**Minimum direct gaps for crystals of four elements**

Listed: 8 crystals of four elements, with their minimum direct gaps from PBE calculations in GPAW. All structures were first relaxed with PBEsol. The mean atomic mass follows directly from the formula and was not calculated.

```
crystal	structure	mean atomic mass (u)	minimum direct gap (eV)
K2YTe2F	Cmmm	74	1.4
Al2Ga2SbAs3	Fmm2	67	0.8
RbLiTa2O6	R3m	55	2.6
Sr2TiPbO6	P4mm	53	1.5
Sr2MgWO6	I4/m	48	3.1
ScTaGe2O6	P4/mmm	47	1.5
CaTi2PbO6	P4/mmm	44	2.1
Li2HClO	Pnma	13	5.3
```

The largest minimum direct gap belongs to Li2HClO, at 5.3 eV. The smallest belongs to Al2Ga2SbAs3, at 0.8 eV. Crystals with a higher mean atomic mass mostly have a smaller minimum direct gap. Counterexample: RbLiTa2O6 and ScTaGe2O6. Mean atomic mass: 55 u and 47 u. Minimum direct gap: 2.6 eV and 1.5 eV. So RbLiTa2O6 has the higher mean atomic mass and yet the larger minimum direct gap.